**Calculated surface energy and work function of films with (10-10) faces**

For 8 films with (10-10) faces, surface energy and work function were calculated with PBE in VASP and are tabulated below.

```
crystal         crystal structure    film  surface energy (J/m²)  work function (eV)
YAgPb(10-10)                P-62m  13.1 Å                   1.02                 3.1
Sc(10-10)                     hcp  11.5 Å                   1.19                 3.5
InTl(10-10)                  R-3m   4.0 Å                   0.32                 3.7
TaNb2N3(10-10)                R32   5.9 Å                   2.88                 4.1
GaAg2(10-10)                P-62m  13.6 Å                   0.72                 4.4
TaN(10-10)              NiAs type   5.1 Å                   2.06                 4.5
NiPdBi2(10-10)              P-3m1   3.7 Å                   0.55                 4.6
VMoN2(10-10)             P6_3/mmc  12.1 Å                   2.47                 4.6
```

The 3 crystals that contain nitrogen have a mean work function of 4.4 eV, the others one of 3.9 eV. Sorting by the surface energy gives no clear trend in the work function.